**The Debye temperature, elastic constant C44, elastic constant C12 and maximum zone-centre phonon frequency without LO shift of crystals of space group P3m1 that contain germanium**

We calculate the Debye temperature, elastic constant C44, elastic constant C12 and maximum zone-centre phonon frequency without LO shift of 18 crystals of space group P3m1 that contain germanium with PET-OMat-S in UPET, and the following table reports the results.

<table>
<tr><th>crystal</th><th>elastic Debye temperature (K)</th><th>C44 (GPa)</th><th>C12 (GPa)</th><th>max. phonon at Γ, no LO shift (cm⁻¹)</th></tr>
<tr><td>Si3GeC2</td><td>528.31</td><td>43.51</td><td>75.86</td><td>801</td></tr>
<tr><td>Si4GeSn</td><td>409.49</td><td>40.56</td><td>37.19</td><td>472</td></tr>
<tr><td>SiGe2</td><td>397.35</td><td>43.86</td><td>34.91</td><td>390</td></tr>
<tr><td>CoNi3SiGe</td><td>390.19</td><td>51.67</td><td>212.03</td><td>364</td></tr>
<tr><td>CdGePN</td><td>333.34</td><td>26.44</td><td>55.35</td><td>685</td></tr>
<tr><td>SiGe4Sn</td><td>307.88</td><td>32.77</td><td>28.39</td><td>366</td></tr>
<tr><td>NbGe2B</td><td>299.81</td><td>29.96</td><td>82.22</td><td>454</td></tr>
<tr><td>ZrGeSnC</td><td>287.22</td><td>26.38</td><td>56.87</td><td>601</td></tr>
<tr><td>Ni5Pd3Si2Ge2</td><td>284.20</td><td>45.85</td><td>179.38</td><td>349</td></tr>
<tr><td>Si5Ge5Pb2</td><td>282.39</td><td>27.67</td><td>30.19</td><td>420</td></tr>
<tr><td>CdGeAsN</td><td>281.18</td><td>18.37</td><td>49.39</td><td>657</td></tr>
<tr><td>TaGe2B</td><td>269.58</td><td>31.13</td><td>97.21</td><td>496</td></tr>
<tr><td>Si2Ge3Sn3</td><td>263.87</td><td>24.92</td><td>27.46</td><td>358</td></tr>
<tr><td>Si3GeSn2</td><td>257.33</td><td>23.30</td><td>28.57</td><td>438</td></tr>
<tr><td>NiPtGe</td><td>234.40</td><td>33.07</td><td>155.27</td><td>260</td></tr>
<tr><td>CdGeSbN</td><td>225.15</td><td>10.56</td><td>37.18</td><td>616</td></tr>
<tr><td>Ge6SnPb</td><td>185.82</td><td>10.99</td><td>24.21</td><td>268</td></tr>
<tr><td>GeSn2Te2Se</td><td>175.30</td><td>19.07</td><td>18.68</td><td>157</td></tr>
</table>

Among these crystals, Si3GeC2 has the highest Debye temperature, 528.31 K, and GeSn2Te2Se the lowest, 175.30 K. The table shows a general tendency for the Debye temperature to rise as the elastic constant C44 rises. NiPtGe and ZrGeSnC depart from the trend. With an elastic constant C44 of 33.07 GPa, NiPtGe exceeds ZrGeSnC (26.38 GPa), yet the Debye temperature of NiPtGe, 234.40 K, is lower than that of ZrGeSnC, 287.22 K. For the 9 crystals that contain silicon, the Debye temperature averages 346.78 K. The remaining crystals average 254.64 K.